Calculations with MACE-MPA-0+D3(BJ) in MACE yield the formation energy, transverse speed of sound and longitudinal speed of sound of 12 crystals that contain tin, which the table collects.

<table>
<tr><th>crystal</th><th>structure</th><th>formation energy (eV/atom)</th><th>transverse speed of sound (km/s)</th><th>longitudinal speed of sound (km/s)</th></tr>
<tr><td>Mg4TiSnO8</td><td>P2/m</td><td>-2.7622</td><td>4.6</td><td>7.920</td></tr>
<tr><td>Ba3Hf2SnO9</td><td>P-3m1</td><td>-3.2491</td><td>3.5</td><td>5.987</td></tr>
<tr><td>SiGeSn2O8</td><td>Imm2</td><td>-2.0802</td><td>3.9</td><td>7.309</td></tr>
<tr><td>Sn2SeS3</td><td>R-3m</td><td>-0.5224</td><td>2.4</td><td>4.200</td></tr>
<tr><td>ZrPdSn</td><td>half-Heusler</td><td>-0.7816</td><td>2.4</td><td>4.812</td></tr>
<tr><td>Si2SnCO8</td><td>C2</td><td>-2.0814</td><td>3.0</td><td>4.966</td></tr>
<tr><td>SiGe2Sn3N8</td><td>Pm</td><td>-0.1544</td><td>2.8</td><td>6.288</td></tr>
<tr><td>ZnCdSnO4</td><td>Pmma</td><td>-1.6150</td><td>2.7</td><td>5.518</td></tr>
<tr><td>Zn4SiSnO8</td><td>F-43m</td><td>-1.8505</td><td>2.8</td><td>6.293</td></tr>
<tr><td>Ge2SnS5O</td><td>P1</td><td>-0.5495</td><td>2.0</td><td>3.715</td></tr>
<tr><td>SnSiO4</td><td>I4_1md</td><td>-2.2944</td><td>4.0</td><td>7.674</td></tr>
<tr><td>ZnSnSbP</td><td>I2_12_12_1</td><td>-0.0349</td><td>1.9</td><td>4.091</td></tr>
</table>

Of the crystals in the table, ZnSnSbP has the highest formation energy, -0.0349 eV/atom, and Ba3Hf2SnO9 the lowest formation energy, -3.2491 eV/atom. In most cases, where the formation energy is higher, the transverse speed of sound is lower. The tendency does not hold for SiGe2Sn3N8 and ZrPdSn. Although SiGe2Sn3N8 has a higher formation energy (-0.1544 eV/atom, compared with -0.7816 eV/atom), its transverse speed of sound is higher: 2.8 km/s against 2.4 km/s. The comparison of SnSiO4 with Ba3Hf2SnO9 gives one more exception. The formation energy is higher for SnSiO4 (-2.2944 eV/atom) than for Ba3Hf2SnO9 (-3.2491 eV/atom), whereas SnSiO4's transverse speed of sound of 4.0 km/s is higher than the 3.5 km/s found for Ba3Hf2SnO9. A mean formation energy of -2.0603 eV/atom is found for the 8 crystals that contain oxygen, compared with -0.3733 eV/atom for the rest. Not all of the crystals considered here are known to be obtainable, since calculations of this kind cannot decide the question, and some exist only on paper.